**Density of states near the Fermi level and defect formation energy, cobalt vacancies in crystals that contain cobalt**

Table lists 10 cobalt vacancies in crystals that contain cobalt with density of states near the Fermi level and defect formation energy, calculated with PBE in Quantum ESPRESSO.

| crystal | crystal structure | defect | DOS within 0.4 eV of the Fermi level (states/eV per atom) | defect formation energy (eV) |
|---|---|---|---|---|
| CoPdO2 | R-3m | Co vacancy, cell of 27 atoms | 0.533 | 2.967 |
| Co3NiSi8 | Pm-3m | Co vacancy, cell of 23 atoms | 0.282 | 2.751 |
| TiCoSi | P-62m | Co vacancy, cell of 26 atoms | 0.737 | 2.398 |
| FeCo4 | I4/mmm | Co vacancy (next to 8 Co and 4 Fe), cell of 24 atoms | 1.079 | 1.872 |
| Co | I4/mmm | Co vacancy, +2.4% biaxial strain in the (001) plane, cell of 26 atoms | 1.157 | 1.850 |
| NbCo2 | cubic Laves | Co vacancy, cell of 23 atoms | 1.596 | 1.838 |
| CoNiB2 | Amm2 | Co vacancy, cell of 23 atoms | 0.455 | 1.685 |
| HfCo2Si2 | I4/mmm | Co vacancy, −1.5% biaxial strain in the (001) plane, cell of 24 atoms | 0.568 | 1.397 |
| ZrCo2Si2 | Fmmm | Co vacancy, −1% biaxial strain in the (110) plane, cell of 24 atoms | 0.578 | 1.334 |
| CoO | R-3m | Co vacancy, cell of 27 atoms | 0.942 | −2.191 |

The highest defect formation energy belongs to the Co vacancy in CoPdO2 (2.967 eV) and the lowest to the Co vacancy in CoO (−2.191 eV). The table gives no clear link between density of states near the Fermi level and defect formation energy.

Energies are for neutral defects, with atoms taken from or returned to the pure elements.